For each of 9 films with (110) faces, the table gives the electron affinity, ionisation energy and band gap as calculated with WC in GPAW 26.7.0. Each structure had first been relaxed with PBEsol.

| crystal | crystal structure | film | electron affinity (eV) | ionisation energy (eV) | band gap (eV) |
|---|---|---|---|---|---|
| Pb2SeS(110) | P4/mmm | 9.0 Å | 3.759 | 4.34 | 0.58 |
| Si(110) | diamond | 9.6 Å, H-capped | 3.565 | 4.60 | 1.03 |
| InCuSe2(110) | I-42d | 6.1 Å | 4.302 | 4.99 | 0.69 |
| InTe(110) | C2/m | 8.3 Å | 4.612 | 5.01 | 0.40 |
| Li2S(110) | antifluorite | 16.0 Å | 1.979 | 5.36 | 3.38 |
| BP(110) | zinc blende | 11.2 Å | 5.166 | 5.38 | 0.21 |
| CdS(110) | zinc blende | 18.6 Å | 4.713 | 6.03 | 1.32 |
| NaCl(110) | rock salt | 11.9 Å | 1.912 | 6.26 | 4.35 |
| BN(110) | zinc blende | 7.6 Å | 4.113 | 6.48 | 2.37 |

As a tendency, a larger band gap goes with a smaller electron affinity. Compare CdS(110) with Pb2SeS(110): the band gap is 1.32 eV against 0.58 eV, so larger for CdS(110), while the electron affinity of CdS(110) is larger, 4.713 eV against 3.759 eV. The band gap of NaCl(110) is the largest in the table, at 4.35 eV, and that of BP(110) the smallest, at 0.21 eV.